### Effective electron mass, formation energy, effective hole mass and minimum direct gap of crystals of four elements

Below you'll find the effective electron mass, formation energy, effective hole mass and minimum direct gap of 7 crystals of four elements. Everything was calculated in GPAW at the r2SCAN level.

```
crystal      structure  electron mass (mₑ)  formation energy (eV/atom)  hole mass (mₑ)  minimum direct gap (eV)
AlInAg2Te4         I-4                 0.1                     −0.4093            0.26                     1.05
Zn2Cd3Se2S3         Cm                 0.1                     −0.8385            0.33                     1.50
BeCd2SeS2         Imm2                 0.2                     −0.8729            0.38                     2.03
YAl2GaN4         P-42m                 0.2                     −1.1846            1.54                     3.00
YInCd2O5      P6_3/mmc                 0.3                     −2.0901            1.72                     1.43
Zn3PbSe2S2        Cmm2                 0.3                     −0.7159            0.77                     2.04
Y3Sc2InN6           Cm                 0.3                     −1.6663            0.42                     1.04
```

Effective hole mass and formation energy mostly pull in opposite directions in this table. It doesn't hold for Zn3PbSe2S2 compared with BeCd2SeS2. Its effective hole mass is larger (0.77 mₑ against 0.38 mₑ), yet its formation energy, at −0.7159 eV/atom, is higher than that of BeCd2SeS2, at −0.8729 eV/atom. Averaged over the 3 crystals that contain yttrium, formation energy comes to −1.6470 eV/atom. For all the others it's −0.7091 eV/atom. The range of formation energy runs from −2.0901 eV/atom for YInCd2O5 up to −0.4093 eV/atom for AlInAg2Te4.

Not all of these crystals are known to be makeable. Some exist only on paper, and calculations like these don't settle the question.